Using GPAW 26.7.0 at the WC level, I obtained the band gaps for 8 crystals of space group R3m that contain tin, as tabulated below. Before these calculations, I relaxed the crystal structures with a different method, r2SCAN. Unlike the other columns, the mean atomic mass requires no calculation and is derived from the formula alone.

```
crystal,mean atomic mass (u),band gap (eV)
NiCu2Ag3Sn2,93,0.000
Li4NiHg2Sn,76,0.000
GeSnTeSe,99,0.346
Cs2SnI3Br3,112,0.603
WSiSn2O8,48,1.842
ZrTiSn2O6,47,2.032
SiGeSn2O8,39,2.298
HfSiSn2O8,48,2.759
```

As a rule, though not without exceptions, the crystals with a larger band gap are those whose mean atomic mass is lower. An exception is found for Cs2SnI3Br3 and Li4NiHg2Sn: the band gap of Cs2SnI3Br3 is larger (0.603 eV against 0.000 eV), yet its mean atomic mass is higher (112 u against 76 u). The 4 crystals that contain oxygen have a mean band gap of 2.233 eV, against 0.237 eV for the rest.